For 15 crystals that contain tin, we calculated the densities of states near the Fermi level with PBE+D3(BJ), running GPAW. Here is what came out. The mean atomic mass is given by the formula of each crystal and is not an output of the calculations.

| crystal | structure | DOS within 0.2 eV of the Fermi level (states/eV per atom) | mean atomic mass (u) |
|---|---|---|---|
| VSnSe3S | Cm | 0.479 | 73.10 |
| ReSnSe3S | P3m1 | 0.553 | 95.65 |
| Sn2TeSe3 | P3m1 | 0.513 | 100.32 |
| HfSnSe2S2 | Cm | 0.175 | 86.54 |
| NbSnTe2Se2 | P2/m | 0.424 | 104.13 |
| HfSnP2I2 | Pm | 0.321 | 102.16 |
| CdSn3O4 | Amm2 | 0.058 | 66.57 |
| SnPbBi2 | R3m | 0.335 | 185.97 |
| Zn2Sn2Te3Se3 | Cm | 0.358 | 98.79 |
| ZrSnSe2S2 | Cm | 0.184 | 72.00 |
| VSnSe2S2 | P3m1 | 0.392 | 65.29 |
| HfSnP2Br2 | Pm | 0.312 | 86.49 |
| VSn2Se4S2 | C2/m | 0.567 | 74.26 |
| VSnSe3S | Pm | 0.511 | 73.10 |
| Hf2SnTe6 | P-3m1 | 0.330 | 137.92 |

- Put side by side, the density of states near the Fermi level and mean atomic mass values show no clear pattern.
- The density of states near the Fermi level ranges from 0.058 states/eV per atom for CdSn3O4 up to 0.567 states/eV per atom for VSn2Se4S2.
- For the 4 crystals that contain vanadium, the density of states near the Fermi level comes to 0.487 states/eV per atom on average, against 0.324 states/eV per atom for the remaining ones.